Using VASP with PBEsol, the distance to the site's neighbours, change in volume per atom and density of states near the Fermi level were calculated for 10 point defects in crystals that contain nickel. The table shows the results.

| crystal | crystal structure | defect | mean distance to neighbours (Å) | change in volume (%) | DOS within 0.4 eV of the Fermi level (states/eV per atom) |
|---|---|---|---|---|---|
| NiPd2IrGe2 | P4/nmm | 25% In | 2.66 | 4.10 | 0.35 |
| Al3NiPt | P3m1 | Ga-doped, cell of 30 atoms | 2.72 | 2.12 | 0.22 |
| Ni2SeS | P-6m2 | Te-doped, cell of 36 atoms | 2.56 | 2.02 | 0.69 |
| CoNiPd | P-3m1 | 25% Zn | 2.59 | 1.60 | 1.21 |
| Ni5Pt2 | R-3m | 20% Fe | 2.58 | 1.07 | 1.29 |
| Al3Ni | P-6m2 | 25% Cu | 2.50 | 0.97 | 0.42 |
| Ni | fcc | Co-doped, cell of 27 atoms | 2.44 | 0.01 | 1.47 |
| Ni2Si | Pnma | Co-doped, cell of 24 atoms | 2.52 | -0.23 | 0.43 |
| Nd2NiO4 | I4/mmm | 12.5% N | 2.25 | -0.41 | 1.63 |
| NiBi | NiAs type | 12.5% Sb | 2.61 | -1.39 | 0.62 |

In most cases, a crystal with a larger distance to the site's neighbours has a lower density of states near the Fermi level. Against this tendency, CoNiPd with 25% Zn has a larger distance to the site's neighbours than Al3Ni with 25% Cu (2.59 Å against 2.50 Å) and still a higher density of states near the Fermi level (1.21 states/eV per atom against 0.42 states/eV per atom).